Calculated lattice parameter a, band gap and Young's modulus for crystals of space group I-4

This update covers 13 crystals of space group I-4, with the lattice parameter a, band gap and Young's modulus of each calculated with LDA in SIESTA.

| crystal | a (Å) | band gap (eV) | Young's modulus (GPa) |
|---|---|---|---|
| Zn2GeSnAs4 | 5.741 | 0.0 | 90.02 |
| GaInAg2Te4 | 6.287 | 0.2 | 45.74 |
| MgCd2HgTe4 | 6.434 | 0.8 | 35.01 |
| NaGa2AgSe4 | 6.130 | 0.9 | 29.86 |
| Zn2SiSnP4 | 5.454 | 1.0 | 123.10 |
| Mg2SiGeAs4 | 5.926 | 1.1 | 69.87 |
| ZnAlCdAgS4 | 5.586 | 1.7 | 62.49 |
| NaAl2AgSe4 | 6.145 | 1.8 | 30.58 |
| LiAl2AgTe4 | 6.250 | 2.0 | 41.06 |
| LiAl2AgSe4 | 5.835 | 2.2 | 47.11 |
| Na2SbPN4 | 5.255 | 2.5 | 126.90 |
| Ca2WMoO8 | 5.144 | 3.4 | 79.08 |
| BaSrW2O8 | 5.455 | 4.3 | 80.76 |

On the whole, the Young's modulus goes down as the lattice parameter a goes up, although some crystals may not fit the trend. A case that breaks the pattern is GaInAg2Te4 next to NaGa2AgSe4. Its lattice parameter a is larger, 6.287 Å compared with 6.130 Å, and still its Young's modulus is higher, 45.74 GPa compared with 29.86 GPa. Of the crystals in the table, Na2SbPN4 has the highest Young's modulus, at 126.90 GPa, and NaGa2AgSe4 the lowest, at 29.86 GPa.